The following table holds calculated values. It gives the volume per atom and density for 9 crystals that contain mercury. The calculations used MACE-MPA-0 in MACE. The mean atomic mass is not a result of the calculations. It follows from the formula of each crystal.

| crystal | structure | volume per atom (Å³) | density (g/cm³) | mean atomic mass (u) |
|---|---|---|---|---|
| Hg2Ru2O7 | Fd-3m | 12.678 | 8.518 | 65 |
| HfHgO3 | R32 | 15.474 | 9.166 | 85 |
| MgHg3O4 | Amm2 | 17.420 | 8.223 | 86 |
| Cu2HgPbSeS3 | Cm | 23.614 | 6.241 | 89 |
| LiHg2Si2 | P4/mbm | 19.901 | 7.748 | 93 |
| SrHgPBr | Pmm2 | 32.333 | 5.124 | 100 |
| ZrCu2Hg | Heusler | 16.543 | 10.512 | 105 |
| Zn2CdHg3Te6 | Cm | 34.385 | 6.481 | 134 |
| Hg2TeSe | Amm2 | 28.946 | 8.716 | 152 |

The volume per atom ranges from 12.678 Å³ for Hg2Ru2O7 to 34.385 Å³ for Zn2CdHg3Te6. In most cases, the crystal with the larger volume per atom also has the higher mean atomic mass. Compare Cu2HgPbSeS3 with ZrCu2Hg. The volume per atom is larger for Cu2HgPbSeS3 (23.614 Å³ against 16.543 Å³). The mean atomic mass is lower for Cu2HgPbSeS3 (89 u against 105 u). This runs against the tendency. Of the crystals in the table, 3 contain oxygen. For these, the volume per atom averages 15.191 Å³. For the rest, it averages 25.954 Å³.